# Crystals that contain indium: mean nearest-neighbour distance and formation energy

The values in this table are calculated mean nearest-neighbour distance and formation energy for 9 crystals that contain indium, obtained with SevenNet-l3i5 as implemented in SevenNet 0.13.0. The column of mean atomic mass is derived from the formula alone and involves no calculation.

| crystal | structure | mean nearest-neighbour distance (Å) | mean atomic mass (u) | formation energy (eV/atom) |
|---|---|---|---|---|
| GaInO3 | R-3c | 2.02 | 46.51 | −1.58 |
| YScAlIn2N5 | Imm2 | 2.23 | 46.05 | −0.76 |
| KInO2 | R-3m | 2.29 | 46.48 | −1.31 |
| Y2ScInN4 | C2/m | 2.34 | 49.20 | −1.27 |
| AlInAsP | R3m | 2.49 | 61.92 | −0.37 |
| Lu3InN | Pm-3m | 2.54 | 130.75 | −1.04 |
| AlIn4As4P | Cm | 2.58 | 81.69 | −0.29 |
| TiIn2 | P4/mmm | 2.89 | 92.50 | −0.06 |
| Ca2InGe | Fmmm | 3.10 | 66.90 | −0.52 |

Ca2InGe has the largest mean nearest-neighbour distance, 3.10 Å, while GaInO3 has the smallest, 2.02 Å. A larger mean nearest-neighbour distance is, as a rule, accompanied by a higher mean atomic mass. Compare Ca2InGe and Lu3InN: the mean nearest-neighbour distance is 3.10 Å for Ca2InGe and 2.54 Å for Lu3InN, while the mean atomic mass is 66.90 u and 130.75 u. So the crystal with the larger mean nearest-neighbour distance here has the lower mean atomic mass. The mean nearest-neighbour distance hardly differs between Lu3InN (2.54 Å) and AlIn4As4P (2.58 Å), while the mean atomic mass does: 130.75 u against 81.69 u.